Below are the volume per atom, bulk modulus, Young's modulus and elastic constant C11 for 14 crystals of four elements, calculated with SevenNet-l3i5+D3(BJ) as implemented in SevenNet.

```json
[
  {"crystal": "HfTiPb2O6 (Fm-3m)", "volume per atom (Å³)": 13.14, "bulk modulus (GPa)": 174.90, "Young's modulus (GPa)": 202.35, "C11 (GPa)": 310.23},
  {"crystal": "La2ScAlO6 (R-3)", "volume per atom (Å³)": 12.08, "bulk modulus (GPa)": 172.21, "Young's modulus (GPa)": 196.12, "C11 (GPa)": 291.34},
  {"crystal": "MgHf2CdO6 (R3)", "volume per atom (Å³)": 12.29, "bulk modulus (GPa)": 144.57, "Young's modulus (GPa)": 151.12, "C11 (GPa)": 274.15},
  {"crystal": "Ba2SnPbO6 (Fm-3m)", "volume per atom (Å³)": 15.35, "bulk modulus (GPa)": 131.15, "Young's modulus (GPa)": 192.10, "C11 (GPa)": 245.83},
  {"crystal": "Sr5Ta2Nb2O15 (P-3m1)", "volume per atom (Å³)": 13.51, "bulk modulus (GPa)": 125.02, "Young's modulus (GPa)": 126.99, "C11 (GPa)": 229.91},
  {"crystal": "ZnAlTlO4 (R3m)", "volume per atom (Å³)": 12.03, "bulk modulus (GPa)": 150.63, "Young's modulus (GPa)": 120.69, "C11 (GPa)": 202.91},
  {"crystal": "W2Mo2SeS7 (P3m1)", "volume per atom (Å³)": 17.71, "bulk modulus (GPa)": 58.68, "Young's modulus (GPa)": 70.27, "C11 (GPa)": 190.95},
  {"crystal": "GaInCu2O4 (P-6m2)", "volume per atom (Å³)": 12.46, "bulk modulus (GPa)": 149.05, "Young's modulus (GPa)": 119.54, "C11 (GPa)": 186.96},
  {"crystal": "CeCuSnH (P-3m1)", "volume per atom (Å³)": 17.34, "bulk modulus (GPa)": 84.65, "Young's modulus (GPa)": 84.81, "C11 (GPa)": 148.38},
  {"crystal": "TiSn2Se3S3 (P3m1)", "volume per atom (Å³)": 22.59, "bulk modulus (GPa)": 37.02, "Young's modulus (GPa)": 49.96, "C11 (GPa)": 109.89},
  {"crystal": "AlIn3Sb2P2 (R3m)", "volume per atom (Å³)": 28.41, "bulk modulus (GPa)": 51.70, "Young's modulus (GPa)": 50.31, "C11 (GPa)": 79.09},
  {"crystal": "Mg4Cd3Se3S4 (R3m)", "volume per atom (Å³)": 25.02, "bulk modulus (GPa)": 53.08, "Young's modulus (GPa)": 38.63, "C11 (GPa)": 76.90},
  {"crystal": "BaMgTeSe (R3m)", "volume per atom (Å³)": 29.72, "bulk modulus (GPa)": 44.25, "Young's modulus (GPa)": 47.89, "C11 (GPa)": 66.82},
  {"crystal": "RbLiBrCl (R3m)", "volume per atom (Å³)": 26.45, "bulk modulus (GPa)": 22.45, "Young's modulus (GPa)": 18.55, "C11 (GPa)": 25.42}
]
```

- HfTiPb2O6 has the highest bulk modulus in the table at 174.90 GPa, while RbLiBrCl has the lowest at 22.45 GPa.
- On the whole, a higher bulk modulus goes along with a higher Young's modulus in this set.
- The trend breaks for ZnAlTlO4 relative to Ba2SnPbO6, where a higher bulk modulus (150.63 GPa rather than 131.15 GPa) comes with a Young's modulus that is lower, namely 120.69 GPa rather than 192.10 GPa.
- Splitting the table, the 7 crystals that contain oxygen come to a mean bulk modulus of 149.65 GPa, and the others to 50.26 GPa.